The following table summarises calculated maximum zone-centre phonon frequency without LO shift and bulk modulus for 9 crystals of four elements, obtained with SevenNet-0+D3(BJ) in SevenNet.

```
crystal            max. phonon at Γ, no LO shift (cm⁻¹)  bulk modulus (GPa)
Cu2WP2Cl2 (Fmm2)                                 528.29                23.7
Na2CeYSe4 (C2/m)                                 183.93                40.7
GaIn6As6P (Imm2)                                 303.05                53.3
Zn2Cd2SeS3 (R3m)                                 304.76                63.4
AlGa3In2P6 (P3m1)                                400.17                74.9
Mg2CdSnO4 (Pm)                                   597.18                96.6
MgZrTa2O8 (Cm)                                   940.87                97.0
La2SiGeO7 (Cm)                                   939.34               104.5
SrCaZr2O6 (Cmmm)                                 762.24               151.7
```

The two ends of the range in bulk modulus are marked by SrCaZr2O6, with 151.7 GPa, and by Cu2WP2Cl2, with 23.7 GPa. On the whole, the maximum zone-centre phonon frequency without LO shift follows the bulk modulus, with crystals of higher bulk modulus mostly showing a higher maximum zone-centre phonon frequency without LO shift. Comparing GaIn6As6P with Cu2WP2Cl2 shows a departure from the tendency: GaIn6As6P has the higher bulk modulus (53.3 GPa versus 23.7 GPa) but the lower maximum zone-centre phonon frequency without LO shift (303.05 cm⁻¹ versus 528.29 cm⁻¹). Another such case concerns SrCaZr2O6 and MgZrTa2O8. Of the two, SrCaZr2O6 has the higher bulk modulus, 151.7 GPa as opposed to 97.0 GPa. Even so, its maximum zone-centre phonon frequency without LO shift is lower, with 762.24 cm⁻¹ for SrCaZr2O6 and 940.87 cm⁻¹ for MgZrTa2O8. Comparing Mg2CdSnO4 with MgZrTa2O8 is instructive here: their bulk modulus differs only slightly, 96.6 GPa against 97.0 GPa, while their maximum zone-centre phonon frequency without LO shift is clearly different, 597.18 cm⁻¹ against 940.87 cm⁻¹.